## Results for films with (010) faces: electron affinity, minimum direct gap, mean nearest-neighbour distance and ionisation energy

Calculated with PBEsol in VASP, the electron affinity, minimum direct gap, mean nearest-neighbour distance and ionisation energy of 13 films with (010) faces are collected in the table below.

\begin{tabular}{lrrrrrr}
\hline
crystal & crystal structure & film & electron affinity (eV) & minimum direct gap (eV) & mean nearest-neighbour distance (Å) & ionisation energy (eV) \\
\hline
ScGa2InN4(010) & – & 12 Å, Sc at the surface & 2.51 & 1.0 & 1.98 & 3.528 \\
MgZn2SnO4(010) & – & 11 Å, Sn at the surface & 3.42 & 2.4 & 1.97 & 5.454 \\
Zn2CdO3(010) & Imm2 & 10.0 Å & 5.39 & 0.8 & 1.96 & 6.174 \\
Ga2In3As2P3(010) & Imm2 & 4.1 Å & 3.89 & 1.0 & 2.42 & 4.938 \\
ZnGeN2(010) & Pna2\_1 & 12.8 Å & 4.39 & 1.7 & 1.87 & 6.038 \\
AlGa2As2P(010) & Cm & 4.0 Å & 3.77 & 1.9 & 2.34 & 5.480 \\
MgPbS2(010) & Pmmn & 17.1 Å & 3.16 & 1.7 & 2.62 & 4.515 \\
Mg2ZnHg2Te5(010) & Cm & 6.8 Å & 3.81 & 1.4 & 2.70 & 5.261 \\
Ga3SbAsP(010) & Cm & 8.1 Å & 4.08 & 1.0 & 2.41 & 4.928 \\
HfO2(010) & P2\_12\_12 & 7.7 Å & 1.71 & 2.2 & 1.99 & 3.793 \\
PbTe(010) & – & 8 Å, Te at the surface & 4.17 & 0.6 & 3.06 & 4.731 \\
BaSnS2(010) & P2\_1/c & 12.0 Å & 2.06 & 1.8 & 2.68 & 3.782 \\
Sn2Sb2Te4Se(010) & Cm & 12.2 Å & 4.10 & 0.4 & 2.84 & 4.409 \\
\hline
\end{tabular}

In most cases, the crystals whose minimum direct gap is larger have a smaller electron affinity. ZnGeN2(010) and ScGa2InN4(010) go against this tendency. The minimum direct gap of ZnGeN2(010) is larger (1.7 eV against 1.0 eV), but its electron affinity is larger (4.39 eV against 2.51 eV). A further exception is MgZn2SnO4(010): its minimum direct gap of 2.4 eV is larger than the 1.8 eV of BaSnS2(010), yet its electron affinity, 3.42 eV, is larger than that of BaSnS2(010) (2.06 eV).